This entry gives the calculated band gaps for 14 crystals that contain arsenic, obtained with r2SCAN+rVV10 in VASP 6.6.1. The crystal structures come from an earlier relaxation with a different method, PBEsol. The calculations do not produce the mean atomic mass. The formula alone determines it.

| crystal | band gap (eV) | mean atomic mass (u) |
|---|---|---|
| Mg10TlAs (Amm2) | 0.000 | 44 |
| MoAs (I4_1md) | 0.000 | 85 |
| YScTa2Ga4As4 (C222) | 0.000 | 90 |
| BaPd2AsP (P4mm) | 0.000 | 91 |
| AlIn2Sb2As (P3m1) | 0.000 | 96 |
| AlCd3Ni3As (Pmm2) | 0.000 | 77 |
| Ga3BAs4 (R3m) | 0.184 | 65 |
| Ga2In2As3P (R3m) | 0.364 | 78 |
| Ca3In2As4 (Pnnm) | 0.610 | 72 |
| AlIn2As3 (Imm2) | 0.820 | 80 |
| Al5SbAs4 (I-4m2) | 1.402 | 56 |
| AlGa4As4P (I-4m2) | 1.425 | 64 |
| Al5GaAs6 (Pmm2) | 1.720 | 55 |
| Al3AsP2 (Cc) | 1.791 | 36 |

Among the crystals that contain aluminium, 7 in number, the band gap averages 1.023 eV. Among the rest it averages 0.165 eV. The table shows a tendency for the mean atomic mass to be lower when the band gap is larger. AlIn2As3 runs against this trend. Its band gap is larger than that of Mg10TlAs (0.820 eV against 0.000 eV), yet its mean atomic mass is higher (80 u against 44 u).